I calculated the work function, density of states near the Fermi level and surface energy of 6 films with (10-10) faces that contain tungsten with PBEsol, using GPAW, and put the results in the table below.

| crystal | crystal structure | film | work function (eV) | DOS within 0.2 eV of the Fermi level (states/eV per atom) | surface energy (J/m²) |
|---|---|---|---|---|---|
| HfWN2(10-10) | P-3m1 | 10.1 Å | 3.26 | 0.336 | 0.6 |
| WMoSi2(10-10) | P-3m1 | 10.7 Å | 4.65 | 0.586 | 2.3 |
| W2Mo(10-10) | CdI2 type | 15.4 Å | 4.41 | 0.598 | 3.7 |
| WMo2(10-10) | CdI2 type | 15.4 Å | 4.17 | 0.638 | 3.3 |
| NbW2(10-10) | CdI2 type | 15.6 Å | 4.27 | 0.682 | 3.7 |
| TaW6(10-10) | R-3 | 6.8 Å | 4.61 | 0.913 | 3.8 |

I get the highest surface energy for TaW6(10-10), 3.8 J/m², and the lowest surface energy for HfWN2(10-10), 0.6 J/m². Crystals with a higher surface energy mostly have a higher density of states near the Fermi level as well, though not in every case. It doesn't hold for every pair. For W2Mo(10-10) I get a surface energy of 3.7 J/m² and a density of states near the Fermi level of 0.598 states/eV per atom, for WMo2(10-10) a surface energy of 3.3 J/m² and a density of states near the Fermi level of 0.638 states/eV per atom, so W2Mo(10-10) has the higher surface energy but its density of states near the Fermi level is lower.